## Mean nearest-neighbour distance, Debye temperature, elastic constant C44 and bulk modulus of crystals that contain indium

Each row of the table is one of 10 crystals that contain indium, and the columns give the mean nearest-neighbour distance, Debye temperature, elastic constant C44 and bulk modulus. All values come from calculations with SevenNet-0, run in SevenNet.

```
crystal,mean nearest-neighbour distance (Å),elastic Debye temperature (K),C44 (GPa),bulk modulus (GPa)
AlInBiSb (R3m),2.7687,147.20,10,35.75
InSb (zinc blende),2.8730,155.06,15,37.79
Mg6InSn (P4/mmm),3.1714,169.48,5,38.30
Ga3InSb2P2 (R3m),2.4962,219.60,16,46.78
In2AsP (P3m1),2.6011,236.62,21,51.27
CaInAsO (P6_3mc),2.3098,259.61,21,42.84
MgZnIn4N4F4 (F-43m),2.0701,291.42,32,83.22
InFe2Co4Ge (R-3m),2.4325,320.53,34,208.46
InBPN (P3m1),1.8141,338.59,23,95.56
ScInCu2O4 (P-3m1),1.9279,349.47,14,128.78
```

InFe2Co4Ge has the highest bulk modulus in this set, 208.46 GPa, while AlInBiSb has the lowest, 35.75 GPa. There is a tendency, with some exceptions, for the Debye temperature to be higher in crystals where the bulk modulus is higher. Ga3InSb2P2 and CaInAsO go against this tendency. The bulk modulus of Ga3InSb2P2 (46.78 GPa) is higher than that of CaInAsO (42.84 GPa), yet its Debye temperature (219.60 K) is lower than the Debye temperature of CaInAsO (259.61 K). The mean bulk modulus is 40.11 GPa for the 3 crystals that contain antimony and 92.63 GPa for all the others.